## A table of films that contain oxygen and their electron affinity, band gap and ionisation energy

We calculated the electron affinity, band gap and ionisation energy for 19 films that contain oxygen with HSE06 in the unnamed code, and the results are listed below. Keep in mind that the structures were first relaxed with PBE, and only then were the values calculated with another method.

\begin{tabular}{lrrrrr}
\hline
crystal & crystal structure & film & electron affinity (eV) & band gap (eV) & ionisation energy (eV) \\
\hline
SrTiO3(100) & I4/mcm & 11.1 Å & 3.2 & 4.0 & 7.188 \\
InCuO2(11-20) & R-3m & 8.4 Å & 3.9 & 1.3 & 5.201 \\
Sr2NiWO6(100) & I4/m & 11.2 Å & 3.4 & 2.9 & 6.284 \\
MgSnO3(11-20) & R-3 & 10.7 Å & 5.1 & 2.8 & 7.830 \\
Mg2ZnO3(001) & Immm & 13.6 Å & 2.4 & 2.9 & 5.276 \\
Mg2TiGeO6(0001) & – & 9 Å, Ge at the surface & 3.2 & 5.1 & 8.306 \\
MgO(110) & rock salt & 10.5 Å & 2.1 & 3.4 & 5.530 \\
PbSbClO2(100) & Cmcm & 5.7 Å & 4.0 & 2.9 & 6.910 \\
SiO2(110) & C222\_1 & 4.4 Å & 2.4 & 7.2 & 9.618 \\
CO2(001) & P4\_12\_12 & 4.2 Å & 3.1 & 7.3 & 10.434 \\
ZrO2(100) & Pca2\_1 & 13.3 Å & 3.1 & 5.1 & 8.261 \\
KBrO3(11-20) & R3m & 9.1 Å & 1.6 & 5.9 & 7.531 \\
MgZn2O3(010) & – & 15 Å, Zn at the surface & 3.9 & 3.2 & 7.112 \\
Al2O3(100) & Pbcn & 14.2 Å & 1.6 & 5.7 & 7.234 \\
MgWO4(010) & P2/c & 11.5 Å & 3.2 & 5.0 & 8.127 \\
Mg2SnO4(100) & Pbam & 7.8 Å & 4.5 & 3.2 & 7.663 \\
SrCaTi2O6(100) & I-42m & 10.9 Å & 3.1 & 4.1 & 7.203 \\
GdScO3(100) & Pnma & 11.5 Å & 2.1 & 4.6 & 6.729 \\
MgTiO3(0001) & – & 9 Å, Ti at the surface & 1.5 & 3.6 & 5.156 \\
\hline
\end{tabular}

The ionisation energy runs from 5.156 eV for MgTiO3(0001) up to 10.434 eV for CO2(001). Crystals with a higher ionisation energy mostly have a larger band gap as well. The trend is not followed by MgSnO3(11-20) and GdScO3(100). The ionisation energy of MgSnO3(11-20) is higher (7.830 eV, against 6.729 eV for GdScO3(100)), while the band gap of MgSnO3(11-20), at 2.8 eV, is smaller than the 4.6 eV of GdScO3(100). Likewise, PbSbClO2(100) has a higher ionisation energy than MgTiO3(0001) (6.910 eV and 5.156 eV), and still its band gap (2.9 eV) is smaller than that of MgTiO3(0001) (3.6 eV). KBrO3(11-20) and Mg2SnO4(100) are close in ionisation energy, 7.531 eV against 7.663 eV, yet they differ clearly in band gap, 5.9 eV against 3.2 eV.